### On the effective electron mass, minimum direct gap and effective hole mass of crystals of three elements

Each of the 12 crystals of three elements in the table has been treated with MS2 in GPAW, and the effective electron mass, minimum direct gap and effective hole mass given there are the results of these calculations.

```
crystal     structure  electron mass (mₑ)  minimum direct gap (eV)  hole mass (mₑ)
HfSnO4          P-4m2                 0.3                      2.4             1.5
RbAuSe           Cmcm                 0.4                      2.3             0.9
TiNiSn   half-Heusler                 0.7                      1.3             0.9
KAuSe            Cmcm                 0.4                      2.4             0.8
TaTlPt   half-Heusler                 0.7                      1.1             0.6
HfPdGe   half-Heusler                 0.6                      1.5             0.5
NaLi2P        Heusler                 0.3                      3.2             0.4
AlInP2          P-4m2                 0.3                      2.2             0.3
AlBAs2          P-4m2                 0.4                      1.1             0.3
TaInPt   half-Heusler                 0.3                      1.1             0.3
HfPbN2         P4/nmm                 0.2                      0.6             0.2
TaAlPt   half-Heusler                 0.1                      0.6             0.2
```

Of the crystals listed, 3 contain platinum. Their mean minimum direct gap is 0.9 eV, against 1.9 eV for the remainder. Where the effective hole mass is larger, the minimum direct gap is usually larger too. Counter to this trend, the effective hole mass of TiNiSn (0.9 mₑ) is larger than that of NaLi2P (0.4 mₑ), and yet the minimum direct gap of TiNiSn (1.3 eV) is smaller than that of NaLi2P (3.2 eV).